I calculated the change in volume per atom and distance to the site's neighbours of 12 point defects in crystals that contain aluminium with MACE-MPA-0. The program used was MACE 0.3.16. The results are collected in the table.

```
crystal,crystal structure,defect,change in volume (%),mean distance to neighbours (Å)
Al2O3,C2/m,25% Ge,8.092,1.9446
AlGa3O6,Cm,"S-doped, cell of 30 atoms",4.169,2.1765
Al2Os,I4/mmm,"Zn-doped, −1.6% biaxial strain in the (001) plane, cell of 48 atoms",0.130,2.7880
AlGa2PN2,Cm,16.7% Zn,0.354,2.1640
Al5Mo,P6_322,12.5% Mn,-0.217,2.7648
GaAlN2,Cm,12.5% Si,-1.071,1.8039
Ti4AlN3,P6_3/mmc,16.7% Cl,7.399,2.6712
AlGa3Sb4,R3m,"Zn-doped, cell of 32 atoms",-0.057,2.6574
TiAl3CuPt,Amm2,25% Zn,0.606,2.7732
Al7Ni,I4/mmm,3.57% Ga,0.282,2.8691
Al5Cu,P-3m1,"Mn-doped, cell of 24 atoms",-0.102,2.7156
AlGaInN3,Cm,"Pb-doped, cell of 24 atoms",1.697,2.1848
```

I could not find a clear trend between the distance to the site's neighbours and the change in volume per atom in this table. The table spans values of the change in volume per atom from -1.071 % to 8.092 %. The top value is found for Al2O3 with 25% Ge. The bottom value is found for GaAlN2 with 12.5% Si.